### How crystals that contain tin compare in volume per atom and shear modulus

Here are 8 crystals that contain tin with their volume per atom and shear modulus. Every value comes from a MACE-MPA-0 calculation run in MACE.

| crystal | volume per atom (Å³) | shear modulus (GPa) |
|---|---|---|
| HfSiSn2O8 (C2) | 22.0 | 11.1 |
| GeSnPb2Se4 (P4/mmm) | 27.9 | 22.6 |
| Si2GeSnO8 (P1) | 17.7 | 23.2 |
| NiCuAgSn (Pm) | 15.6 | 26.8 |
| Si8GeSn2Pb (Cm) | 24.4 | 29.5 |
| Ba3ZrNbSnO9 (Amm2) | 14.9 | 79.6 |
| ZrSnO4 (Cmmm) | 13.0 | 84.9 |
| Ti2SnPbO6 (P4/mmm) | 12.4 | 86.2 |

A larger volume per atom mostly comes with a lower shear modulus. The trend does not hold for Si8GeSn2Pb and Si2GeSnO8. With 24.4 Å³ against 17.7 Å³, Si8GeSn2Pb is the one whose volume per atom is larger, but its shear modulus is higher (29.5 GPa against 23.2 GPa). No crystal in the table exceeds the shear modulus of Ti2SnPbO6, at 86.2 GPa, and none falls below that of HfSiSn2O8, at 11.1 GPa.